**Exercise on crystals of space group Fd-3m that contain oxygen: formation energy and lattice parameter a**

For this exercise we calculated the formation energy and lattice parameter a of 9 crystals of space group Fd-3m that contain oxygen with PBE+U, using VASP, and collected the results in the table.

| crystal | formation energy (eV/atom) | a (Å) |
|---|---|---|
| Gd2Hf2O7 | -3.99 | 10.595 |
| Gd2Sn2O7 | -2.98 | 10.593 |
| Mg2Mn2OF6 | -3.22 | 10.114 |
| Y2V2O7 | -3.25 | 10.110 |
| Er2V2O7 | -3.26 | 10.058 |
| Co2Os2O7 | -1.26 | 9.997 |
| V2In2O7 | -2.19 | 9.985 |
| V2Pt2O7 | -1.72 | 9.782 |
| LiFeO2 | -1.96 | 8.435 |

Of the crystals in the table, Co2Os2O7 has the highest formation energy, -1.26 eV/atom, and Gd2Hf2O7 has the lowest, -3.99 eV/atom. Compare the lattice parameter a with the formation energy: where the first is larger, the second is usually lower. The tendency does not hold for Gd2Sn2O7 and Er2V2O7. The lattice parameter a of Gd2Sn2O7 is larger, 10.593 Å against 10.058 Å, but its formation energy, -2.98 eV/atom, is higher than that of Er2V2O7, -3.26 eV/atom. Another case that goes against the trend involves Co2Os2O7 and LiFeO2. Although the lattice parameter a of Co2Os2O7 (9.997 Å) is larger than that of LiFeO2 (8.435 Å), the formation energy of Co2Os2O7 (-1.26 eV/atom) is higher than that of LiFeO2 (-1.96 eV/atom). Compare Er2V2O7 and Co2Os2O7. The lattice parameter a hardly differs (10.058 Å against 9.997 Å), while the formation energy differs clearly (-3.26 eV/atom against -1.26 eV/atom).